# The minimum direct gaps of crystals that contain aluminium

For 11 crystals that contain aluminium, the minimum direct gaps were computed with WC in Elk 10.4.9, and the results appear in the table. The structures used here had first been relaxed with r2SCAN. The average atomic mass came from the formula alone, not from the calculations.

| crystal | structure | mean atomic mass (u) | minimum direct gap (eV) |
|---|---|---|---|
| AlGaTe2 | I4/mcm | 87.98 | 0.339 |
| Al3SbAs2 | P3m1 | 58.76 | 0.375 |
| AlAs | zinc blende | 50.95 | 1.866 |
| AlB3As4 | Amm2 | 44.89 | 0.560 |
| AlIn3P4 | P-43m | 61.92 | 1.086 |
| Al3Sb2As | P3m1 | 66.56 | 0.368 |
| AlInAs2 | P3m1 | 72.91 | 0.448 |
| Al3AgAs2Se2 | P-4m2 | 62.08 | 0.997 |
| AlInAsP | P3m1 | 61.92 | 1.087 |
| Al2AgAsSe2 | I-4m2 | 65.78 | 0.802 |
| AlInO3 | R-3 | 37.96 | 2.819 |

No crystal in the table exceeded the minimum direct gap of AlInO3, which came to 2.819 eV, and none fell below the 0.339 eV of AlGaTe2. Where the minimum direct gap was larger, the mean atomic mass was usually lower. A counterexample came from AlInAsP and AlB3As4: with 1.087 eV the minimum direct gap of AlInAsP was larger than the 0.560 eV of AlB3As4, but its mean atomic mass of 61.92 u was higher than 44.89 u.